### Single layers: minimum direct gap, electron affinity and ionisation energy

The table lists the minimum direct gap, electron affinity and ionisation energy of 14 single layers, calculated with HSE06@PBE in GPAW 26.7.0. Relaxed structures from PBE+D3(BJ) served as input for the calculations reported here.

| crystal | minimum direct gap (eV) | electron affinity (eV) | ionisation energy (eV) |
|---|---|---|---|
| Hf2Se3S | 1.49 | 4.691 | 6.1 |
| ZrHf3Se4S4 | 1.54 | 4.658 | 6.2 |
| Ta2Se5 | 1.61 | 4.976 | 6.6 |
| Bi2TeSe2 | 1.91 | 4.492 | 6.2 |
| Au2WS4 | 2.01 | 3.625 | 5.5 |
| ZrSn2S6 | 2.43 | 5.309 | 7.2 |
| SiGe2P3 | 2.52 | 3.556 | 6.0 |
| PtS2 | 2.82 | 4.325 | 7.0 |
| Ga3InSe2S2 | 2.87 | 3.631 | 6.4 |
| ZnCd3Se4 | 2.88 | 3.788 | 6.7 |
| Pd3P2S8 | 2.97 | 4.380 | 7.3 |
| HC | 4.36 | 1.044 | 5.4 |
| CaH2O2 | 5.34 | 0.990 | 6.3 |
| Li4I2O | 5.69 | 1.220 | 6.7 |

Crystals with a larger electron affinity tend to have a smaller minimum direct gap. An exception to this tendency is Pd3P2S8: its electron affinity is larger than that of Au2WS4 (4.380 eV against 3.625 eV), yet its minimum direct gap is larger (2.97 eV against 2.01 eV). A further exception is found for ZrSn2S6 and ZrHf3Se4S4: the electron affinity of ZrSn2S6 is larger (5.309 eV against 4.658 eV), yet its minimum direct gap is larger (2.43 eV against 1.54 eV). Averaged over the 6 crystals that contain selenium, the minimum direct gap is 2.05 eV. For the other crystals the average is 3.52 eV. Of all entries, Li4I2O has the largest minimum direct gap, at 5.69 eV, and Hf2Se3S the smallest, at 1.49 eV.